# Calculated density, formation energy and mean nearest-neighbour distance of crystals of space group P3m1

The table below lists the calculated density, formation energy and mean nearest-neighbour distance of 7 crystals of space group P3m1, obtained with PBE in ABINIT. Mean atomic masses need no calculation of this kind, since they follow from the formula.

| crystal | mean atomic mass (u) | density (g/cm³) | formation energy (eV/atom) | mean nearest-neighbour distance (Å) |
|---|---|---|---|---|
| Zn2Cd3HgTe6 | 120 | 5.8 | -0.388 | 2.7781 |
| InAlSb2 | 96 | 4.8 | -0.121 | 2.7425 |
| Ga4As3P | 67 | 4.8 | -0.347 | 2.4470 |
| Zr2NbCN2 | 53 | 7.3 | -1.319 | 2.2648 |
| YScO3 | 36 | 4.8 | -3.434 | 2.1667 |
| ScInN2 | 47 | 5.1 | -0.778 | 2.1292 |
| ScAlN2 | 25 | 3.3 | -1.449 | 1.9528 |

Of all entries, InAlSb2 shows the highest formation energy (-0.121 eV/atom), while YScO3 shows the lowest (-3.434 eV/atom). Formation energy and mean atomic mass tend to move together here, a higher formation energy mostly coming with a higher mean atomic mass. InAlSb2 runs against this trend. Its formation energy is higher than that of Zn2Cd3HgTe6 (-0.121 eV/atom against -0.388 eV/atom), yet its mean atomic mass is lower (96 u against 120 u). Splitting the table helps. For the 3 crystals that contain scandium, the mean formation energy is -1.887 eV/atom, and for the remaining ones it is -0.544 eV/atom.

Keep in mind that PBE usually overestimates volumes slightly, so the densities come out slightly too low.